For 12 crystals of space group I4/mmm that contain tin I computed the elastic constant C13, elastic constant C44 and density with PET-OMat-S in UPET, and the results are collected in the table below.

| crystal | C13 (GPa) | C44 (GPa) | density (g/cm³) |
|---|---|---|---|
| Mg8SiGe2Sn | 20.8 | 33.7 | 2.94 |
| ZrFe2Sn2 | 89.0 | 39.2 | 7.73 |
| SnPb4Se5 | 10.5 | 12.5 | 7.53 |
| Au3Sn | 87.2 | 6.6 | 15.04 |
| NiCuSn | 96.0 | 62.9 | 8.87 |
| NiAgSn | 77.5 | 36.8 | 9.16 |
| YScSn | 38.3 | 35.0 | 5.24 |
| CoAgSn | 80.5 | 24.0 | 9.18 |
| HoRu2Sn2 | 96.9 | 15.9 | 9.30 |
| CoNi2Sn6 | 49.8 | 21.8 | 8.07 |
| InSn3 | 35.7 | 9.9 | 7.04 |
| NiAuSn | 89.3 | 23.8 | 11.60 |

Looking at the density, the extremes are Au3Sn at 15.04 g/cm³ and Mg8SiGe2Sn at 2.94 g/cm³. On the whole, a higher density goes along with a higher elastic constant C13 in this set. This does not hold for Au3Sn and NiCuSn: the density of Au3Sn is higher (15.04 g/cm³ compared with 8.87 g/cm³), but its elastic constant C13 is lower, 87.2 GPa against 96.0 GPa.